Calculations with AM05 in ABINIT give the density, mean nearest-neighbour distance and band gap listed below for 10 crystals that contain tin. The column of mean atomic mass requires no calculation, as it is determined by the formula.

| crystal | density (g/cm³) | mean nearest-neighbour distance (Å) | mean atomic mass (u) | band gap (eV) |
|---|---|---|---|---|
| BaSrZrSnO6 (F-43m) | 6.27 | 2.230 | 53.09 | 4.30 |
| Ba2ZrSnO6 (Fm-3m) | 6.70 | 2.248 | 58.06 | 4.05 |
| SnF2 (fluorite) | 5.25 | 2.524 | 52.24 | 3.26 |
| SnO2 (rutile) | 6.86 | 2.067 | 50.24 | 1.00 |
| TaIrSn (half-Heusler) | 13.99 | 2.667 | 163.96 | 0.94 |
| SiSn (P6_3mc) | 4.51 | 2.595 | 73.40 | 0.32 |
| SiSn (wurtzite) | 4.51 | 2.595 | 73.40 | 0.15 |
| GeSn2Te2Se (P-3m1) | 6.42 | 2.982 | 107.37 | 0.00 |
| SnSe (rock salt) | 6.21 | 2.978 | 98.84 | 0.00 |
| SiSn7 (P3m1) | 5.39 | 2.749 | 107.38 | 0.00 |

On the whole, a larger band gap goes together with a smaller mean nearest-neighbour distance in this table. One exception concerns Ba2ZrSnO6 and SnO2. The band gap is larger for Ba2ZrSnO6 (4.05 eV) than for SnO2 (1.00 eV), while the mean nearest-neighbour distance of Ba2ZrSnO6, at 2.248 Å, is larger than that of SnO2, at 2.067 Å. Among the crystals listed, 3 contain oxygen. Their mean band gap is 3.12 eV, compared with 0.67 eV for the rest. Not all of the crystals considered here are necessarily accessible, since calculations of this kind do not decide that, and some exist only on paper.